**Calculated substitution energy and change in volume per atom for point defects in crystals that contain hafnium**

This table reports calculated substitution energy and change in volume per atom for 9 point defects in crystals that contain hafnium. The calculations used SevenNet-l3i5 in SevenNet 0.13.0.

| crystal | crystal structure | defect | substitution energy (eV) | change in volume (%) |
|---|---|---|---|---|
| Zr2HfN3 | P-3m1 | O-doped, cell of 36 atoms | −1.8 | −0.157 |
| Hf2TiN3 | I4/mmm | Zr-doped, cell of 30 atoms | 0.3 | 0.295 |
| Zr3HfC4 | Pm-3m | Ti-doped, cell of 32 atoms | 0.4 | −1.331 |
| BaHfN2 | P4/nmm | Ta-doped, cell of 32 atoms | 0.8 | −0.855 |
| Zr3Hf2NbN6 | P2/m | C-doped, cell of 24 atoms | 1.2 | 0.512 |
| Zr3HfN4 | C2/m | C-doped, cell of 32 atoms | 1.3 | 0.510 |
| ZrHf2Ta3N6 | P3m1 | S-doped, cell of 48 atoms | 2.0 | 1.517 |
| ZrHfO4 | Pc | S-doped, cell of 24 atoms | 4.7 | 1.353 |
| ZrHfTi2O8 | Pmm2 | N-doped, cell of 24 atoms | 5.4 | 0.650 |

For the majority of entries, a higher substitution energy is accompanied by a larger change in volume per atom. Ti-doped Zr3HfC4 and O-doped Zr2HfN3 run counter to this trend. The substitution energy is 0.4 eV for Ti-doped Zr3HfC4 and −1.8 eV for O-doped Zr2HfN3, whereas the change in volume per atom is −1.331 % and −0.157 %, so that the change in volume per atom of Ti-doped Zr3HfC4 is smaller despite its higher substitution energy. The substitution energy of N-doped ZrHfTi2O8, 5.4 eV, is the highest substitution energy in the set. At the other end lies O-doped Zr2HfN3, with −1.8 eV. Separating the 6 crystals that contain nitrogen from the others gives mean substitution energy values of 0.6 eV and 3.5 eV, respectively.

The defects considered carry no charge, and the energies refer to exchange of atoms with the pure elements.